## Exercise: density of states near the Fermi level and surface energy for a set of films with (010) faces

In the table, 9 films with (010) faces appear with their density of states near the Fermi level and surface energy. Each value was calculated with PBEsol in Quantum ESPRESSO 7.5.

| crystal | crystal structure | film | DOS within 0.2 eV of the Fermi level (states/eV per atom) | surface energy (J/m²) |
|---|---|---|---|---|
| V2C(010) | Pbcn | 5.7 Å | 1.0 | 3.7 |
| VNi2(010) | Immm | 5.3 Å | 1.7 | 3.3 |
| NbW2Mo2(010) | Fmmm | 6.7 Å | 0.9 | 3.3 |
| VPt2(010) | Immm | 5.7 Å | 1.4 | 3.1 |
| TiNiSi(010) | Pnma | 3.6 Å | 0.9 | 2.5 |
| Hf2Al3Cu(010) | Cm | 6.4 Å | 0.7 | 1.9 |
| HfTa2C3(010) | Immm | 9.0 Å | 0.2 | 1.8 |
| ZnAl2Ga2Pt(010) | R3m | 8.4 Å | 0.5 | 1.2 |
| SrFeCuO3(010) | Amm2 | 7.9 Å | 0.4 | 0.7 |

In this set, the surface energy ranged from 0.7 J/m² for SrFeCuO3(010) to 3.7 J/m² for V2C(010). As a rule, though not without exceptions, the crystals with the higher density of states near the Fermi level were also those with the higher surface energy. For VNi2(010) compared with V2C(010), the tendency was reversed. The density of states near the Fermi level was 1.7 states/eV per atom against 1.0 states/eV per atom, while the surface energy was 3.3 J/m² against 3.7 J/m², so VNi2(010) had the higher density of states near the Fermi level and still the lower surface energy. For the 3 entries that contain vanadium, the mean surface energy came to 3.4 J/m², whereas the other entries gave 1.9 J/m².